Calculated density and volume per atom of crystals of space group P2_13

The following 7 crystals of space group P2_13 were calculated with MACE-MPA-0+D3(BJ) in MACE 0.3.16, and the table gives their density and volume per atom. The column of mean atomic mass is included for reference and is determined by composition alone.

| crystal | mean atomic mass (u) | density (g/cm³) | volume per atom (Å³) |
|---|---|---|---|
| PtSnSe | 131 | 10.4 | 20.84 |
| PtSnS | 115 | 9.9 | 19.36 |
| CoSbS | 71 | 7.3 | 16.11 |
| SnSO | 56 | 6.0 | 15.46 |
| HfSO | 76 | 8.4 | 14.93 |
| RuGe | 87 | 10.2 | 14.16 |
| CoSi | 44 | 6.9 | 10.43 |

A higher mean atomic mass mostly goes with a larger volume per atom in this set. A counterexample is RuGe against CoSbS: its mean atomic mass is higher (87 u against 71 u), but its volume per atom of 14.16 Å³ is smaller than the 16.11 Å³ of CoSbS. The 3 crystals that contain tin have a mean volume per atom of 18.55 Å³. For the others the mean is 13.91 Å³.